### Calculated transverse speed of sound, elastic constant C11, elastic constant C12 and formation energy of crystals that contain thorium

The table below gives the transverse speed of sound, elastic constant C11, elastic constant C12 and formation energy of 14 crystals that contain thorium. I calculated all values with PET-OMat-S in UPET.

| crystal | structure | transverse speed of sound (km/s) | C11 (GPa) | C12 (GPa) | formation energy (eV/atom) |
|---|---|---|---|---|---|
| ThFe2Si2 | I4/mmm | 3.30 | 271.79 | 129.1 | -0.7074 |
| ThRu2 | cubic Laves | 0.72 | 168.05 | 161.1 | -0.2847 |
| Th2Cu | I4/mcm | 1.25 | 85.93 | 67.0 | -0.0820 |
| ThCoSn | P-62m | 2.13 | 159.46 | 74.2 | -0.5347 |
| ThAsTe | P4/nmm | 2.06 | 119.96 | 44.8 | -1.1710 |
| ThOs2 | cubic Laves | 1.04 | 216.93 | 197.8 | -0.2596 |
| ThIrPb | P-62m | 1.85 | 182.55 | 91.0 | -0.6144 |
| ThRu3Si2 | P6/mmm | 3.22 | 326.93 | 107.9 | -0.7314 |
| ThRu2Ge2 | I4/mmm | 2.59 | 242.75 | 139.1 | -0.6740 |
| ThRu2Si2 | I4/mmm | 3.05 | 278.44 | 146.6 | -0.9290 |
| ThV2H2 | P6/mmm | 2.37 | 126.67 | 82.3 | 0.0407 |
| ThAl8Fe4 | I4/mmm | 3.80 | 269.81 | 55.2 | -0.4079 |
| ThAl4C4 | I4/m | 4.09 | 296.35 | 80.2 | -0.2393 |
| Th2Zn | I4/mcm | 1.53 | 105.59 | 57.5 | -0.1346 |

The table shows a general trend of higher elastic constants C11 in crystals with higher transverse speeds of sound. The tendency does not hold for ThAsTe and ThOs2. The transverse speed of sound is 2.06 km/s for ThAsTe and 1.04 km/s for ThOs2, so it is higher for ThAsTe, whereas the elastic constant C11 of ThAsTe (119.96 GPa) is lower than that of ThOs2 (216.93 GPa).